# Band gaps of crystals that contain nitrogen

The rows hold 9 crystals that contain nitrogen. Their band gaps are calculated values, obtained with PBEsol+D3(BJ) in Quantum ESPRESSO 7.5. Before these calculations, each structure was relaxed with r2SCAN. The mean atomic mass is not a calculated result. It follows from the formula.

```
crystal,structure,mean atomic mass (u),band gap (eV)
Ga2AsN,R3m,57.09,0.00
Ga2AsN,Pmn2_1,57.09,0.00
CdGeN2,I-42d,53.26,0.81
NaAuC2N2,R-3,45.33,1.32
GaN,P4_2/mnm,41.87,1.90
GaN,rock salt,41.87,0.55
Si2N2O,Cmc2_1,20.04,5.03
Ba2N,R-3m,96.22,0.00
AlN,NiAs type,20.49,4.79
```

Split the table. The 4 crystals that contain gallium average 0.61 eV in band gap, the remaining ones 2.39 eV. Sort the rows by band gap, and the mean atomic mass mostly falls. Compare NaAuC2N2 with GaN (rock salt). The band gap is 1.32 eV for NaAuC2N2 and 0.55 eV for GaN (rock salt). The mean atomic mass is 45.33 u and 41.87 u. So NaAuC2N2 has the larger band gap and yet the higher mean atomic mass.